## Crystals that contain hafnium: density and maximum zone-centre phonon frequency without LO shift

This entry collects 18 crystals that contain hafnium. For each one I list the density and maximum zone-centre phonon frequency without LO shift, calculated in UPET at the PET-OMAD-S level.

```
crystal             density (g/cm³)  max. phonon at Γ, no LO shift (cm⁻¹)
HfTaSi2 (Cmmm)                10.58                                366.99
Hf5Nb (Pmm2)                  13.07                                145.33
Hf2W3N5 (R-3m)                15.44                                567.49
HfTiNbN3 (P3m1)                9.60                                568.36
HfGe (rock salt)              10.81                                228.09
HfSi5C6 (P3m1)                 4.82                                886.24
HfTi2PbS6 (P4/mmm)             5.78                                423.32
ZrHf2C2N (P3m1)               11.11                                647.94
HfTa3Si4 (Pm)                 11.22                                430.39
HfMo3N4 (C2/m)                10.57                                620.32
HfAl (Cmcm)                    9.20                                390.27
HfPd2Si2 (I4/mmm)              9.70                                567.42
HfSiSe4 (Cmmm)                 6.34                                376.29
HfTaSiGe (Pmmm)               11.35                                345.71
Hf3InN4 (Pm-3m)               12.46                                494.30
HfTiO4 (I-4m2)                 6.40                                671.86
HfNbSi2 (Pmmn)                 8.30                                379.92
HfW2Mo3N6 (P-3m1)             12.54                                611.23
```

Hf2W3N5 has the highest density in the table (15.44 g/cm³), and HfSi5C6 has the lowest density (4.82 g/cm³). In these crystals the maximum zone-centre phonon frequency without LO shift and the density look unrelated.